Calculated with PBEsol in GPAW, the maximum shift of a host atom, density of states near the Fermi level and outward shift of the neighbours of 7 scandium vacancies are set out below.

```
crystal   crystal structure                                                                defect  max. shift of a host atom (Å)  DOS within 0.4 eV of the Fermi level (states/eV per atom)  mean outward shift of neighbours (Å)
YSc3B8               P6/mmm                                          Sc vacancy, cell of 23 atoms                           0.04                                                       0.28                                 0.017
ScAl2As3              P-6m2                                          Sc vacancy, cell of 23 atoms                           0.09                                                       0.36                                 0.021
ScHf2C3               P-3m1                                          Sc vacancy, cell of 23 atoms                           0.09                                                       0.40                                 0.086
ScNbSi4              I4/mmm                                          Sc vacancy, cell of 23 atoms                           0.14                                                       0.49                                -0.134
Sc3In            Cu3Au type                                          Sc vacancy, cell of 31 atoms                           0.12                                                       1.37                                -0.052
ScNbC2                 R-3m  Sc vacancy, +1% biaxial strain in the (0001) plane, cell of 27 atoms                           0.07                                                       0.32                                 0.062
ScHfSi             P6_3/mmc                                          Sc vacancy, cell of 35 atoms                           0.32                                                       0.84                                -0.165
```

Where the density of states near the Fermi level is higher, the maximum shift of a host atom is generally larger too. Compare the Sc vacancy in Sc3In with the Sc vacancy in ScNbSi4: the density of states near the Fermi level is 1.37 states/eV per atom for the Sc vacancy in Sc3In and 0.49 states/eV per atom for the Sc vacancy in ScNbSi4, so higher for the Sc vacancy in Sc3In, whereas the maximum shift of a host atom of the Sc vacancy in Sc3In, 0.12 Å, is smaller than that of the Sc vacancy in ScNbSi4, 0.14 Å. At 1.37 states/eV per atom, the density of states near the Fermi level of the Sc vacancy in Sc3In is the highest in the table. The density of states near the Fermi level of the Sc vacancy in YSc3B8, at 0.28 states/eV per atom, is the lowest.